We report the volume per atom, density and effective electron mass of 8 crystals that contain niobium, calculated at the revTPSS level with VASP 6.6.1. The mean atomic mass comes straight from the formula. It is not an output of the calculations.

\begin{tabular}{lrrrr}
\hline
crystal & volume per atom (Å³) & mean atomic mass (u) & density (g/cm³) & electron mass (mₑ) \\
\hline
NbFeSb (half-Heusler) & 17.15 & 90.2 & 8.729 & 0.31 \\
NbCoGe (half-Heusler) & 14.87 & 74.8 & 8.357 & 1.60 \\
Nb2Co2SiGe (P-4m2) & 14.66 & 67.4 & 7.632 & 0.24 \\
Cs2TaNbO6 (Fm-3m) & 14.03 & 63.6 & 7.522 & 0.40 \\
Sr2LaNbO6 (I4/m) & 15.44 & 50.3 & 5.410 & 0.91 \\
Li2TaNbO6 (Fm-3m) & 12.51 & 38.4 & 5.092 & 0.40 \\
Li2TaNbO6 (R-3) & 10.83 & 38.4 & 5.883 & 0.63 \\
Ca2NbAlO6 (Fm-3m) & 11.54 & 29.6 & 4.261 & 0.83 \\
\hline
\end{tabular}

Start with the extremes. NbFeSb has the largest volume per atom in the table, at 17.15 Å³. Li2TaNbO6 (R-3) has the smallest, at 10.83 Å³. There is a trend here. As the mean atomic mass goes up, the volume per atom tends to go up too. Expect some exceptions. Not every pair follows the trend. For Nb2Co2SiGe the mean atomic mass is 67.4 u and the volume per atom is 14.66 Å³. For Sr2LaNbO6 they are 50.3 u and 15.44 Å³. So Nb2Co2SiGe has the higher mean atomic mass, but its volume per atom is smaller. Split the table in two. The 5 crystals that contain oxygen have a mean volume per atom of 12.87 Å³. The others have a mean of 15.56 Å³.